**Computed gap between filled and empty levels and defect formation energy for oxygen vacancies in crystals that contain oxygen**

The gap between filled and empty levels and defect formation energy shown here for 10 oxygen vacancies in crystals that contain oxygen were not measured but calculated, with PBEsol as implemented in GPAW.

| crystal | crystal structure | defect | gap between filled and empty levels (eV) | defect formation energy (eV) |
|---|---|---|---|---|
| TiSnPb2O6 | Amm2 | O vacancy (site 5 of 5), cell of 29 atoms | 1.96 | 2.8 |
| Al2O3 | C2/m | O vacancy (site 2 of 3), cell of 29 atoms | 3.58 | 1.1 |
| LaYO3 | P3m1 | O vacancy (3-fold site), cell of 29 atoms | 0.98 | 6.4 |
| NaHO | P2_1/m | O vacancy, cell of 23 atoms | 3.48 | 3.6 |
| SiGe2SnO8 | P1 | O vacancy (site 7 of 8), cell of 35 atoms | 3.01 | 3.4 |
| TiGeO4 | Cmmm | O vacancy (next to 1 Ge and 2 Ti), cell of 23 atoms | 1.13 | 4.4 |
| Mg4ZnO5 | C2/m | O vacancy (next to 4 Mg and 2 Zn), cell of 29 atoms | 2.81 | 5.5 |
| Ta2O5 | Pbam | O vacancy (site 3 of 3), cell of 27 atoms | 0.90 | 6.3 |
| La5YO9 | P3m1 | O vacancy (site 2 of 9), cell of 44 atoms | 0.71 | 6.4 |
| LaTaSi2O8 | I-4m2 | O vacancy (site 1 of 2), cell of 35 atoms | 1.50 | 5.4 |

In most cases, a larger gap between filled and empty levels was accompanied by a lower defect formation energy. A comparison of the O vacancy in NaHO and the O vacancy in TiSnPb2O6 gave a contrary result: the O vacancy in NaHO had a larger gap between filled and empty levels (3.48 eV, against 1.96 eV for the O vacancy in TiSnPb2O6), but its defect formation energy was higher (3.6 eV, against 2.8 eV). The O vacancy in Mg4ZnO5 and the O vacancy in TiGeO4 also departed from the tendency: the gap between filled and empty levels of the O vacancy in Mg4ZnO5 was larger (2.81 eV compared with 1.13 eV), but its defect formation energy (5.5 eV) was higher than the defect formation energy of the O vacancy in TiGeO4 (4.4 eV). For the rest of the table the mean gap between filled and empty levels was 2.41 eV, whereas for the 3 crystals that contain lanthanum it was 1.06 eV.